Survey of crystals of space group P3m1 with respect to elastic constant C13, density and formation energy

This section reports calculated elastic constant C13, density and formation energy for 9 crystals of space group P3m1. All values were obtained with SevenNet-0 as implemented in SevenNet 0.13.0.

```
crystal,C13 (GPa),density (g/cm³),formation energy (eV/atom)
ZrVCN,173.8,6.3,-0.66
CoNiIrSi6,160.7,6.3,-0.45
AlGa3In2N6,99.2,5.9,-0.41
Al6NiCuPt2,96.7,7.3,-0.73
SrCeO3,56.8,5.8,-3.15
AlGa3In2P6,43.9,4.0,-0.37
Cu2ICl,36.4,5.1,-0.33
Hg6TeSe5,31.9,7.5,-0.20
AlGa3In2As6,30.3,4.9,-0.31
```

Of the crystals in the table, ZrVCN has the highest elastic constant C13 at 173.8 GPa, and AlGa3In2As6 the lowest at 30.3 GPa. As a rule, the crystals whose formation energy is higher are those whose elastic constant C13 is lower. The tendency is not without exceptions. The tendency does not hold for CoNiIrSi6 and SrCeO3: with −0.45 eV/atom the formation energy of CoNiIrSi6 is higher than the −3.15 eV/atom of SrCeO3, while the elastic constant C13 of CoNiIrSi6, 160.7 GPa, is higher than that of SrCeO3, 56.8 GPa. Along the series AlGa3In2N6 99.2 GPa, AlGa3In2P6 43.9 GPa, AlGa3In2As6 30.3 GPa, in which a single element is exchanged for the one below it in its group, the elastic constant C13 becomes smaller at each step.